**Crystals of two elements, calculated minimum direct gaps**

Table lists 18 crystals of two elements with minimum direct gaps, calculated with GLLB-SC in GPAW 26.7.0. Structures relaxed beforehand with HSE06. The mean atomic mass needs no calculation and is given from the formula.

```
crystal	mean atomic mass (u)	minimum direct gap (eV)
PbTe (rock salt)	167	1.48
HgTe (P3_221)	164	1.49
Au2S (Pn-3m)	142	3.38
ZnTe (P6_3mc)	96	1.87
SnSe2 (I-42d)	92	2.70
BaO (NiAs type)	77	5.35
SnS (Pnma)	75	1.88
Ga2Se3 (Cc)	75	2.25
Ta2O5 (C2/c)	63	5.82
WO3 (ReO3 type)	58	3.10
WO3 (P4/nmm)	58	2.18
YN (rock salt)	51	1.92
TiO2 (Fd-3m)	27	5.82
Mg2Si (antifluorite)	26	2.53
SiO2 (P3_221)	20	10.19
SiO2 (C222_1)	20	10.12
BN (zinc blende)	12	11.42
Li2O (Pnma)	10	9.58
```

The largest minimum direct gap belongs to BN (11.42 eV) and the smallest to PbTe (1.48 eV). In most rows a larger minimum direct gap goes with a lower mean atomic mass. Au2S vs YN: the minimum direct gap of Au2S is larger (3.38 eV vs 1.92 eV), its mean atomic mass higher (142 u vs 51 u). Contrary to the trend. Mean minimum direct gap: 1.61 eV for the 3 crystals that contain tellurium, 5.22 eV for the others.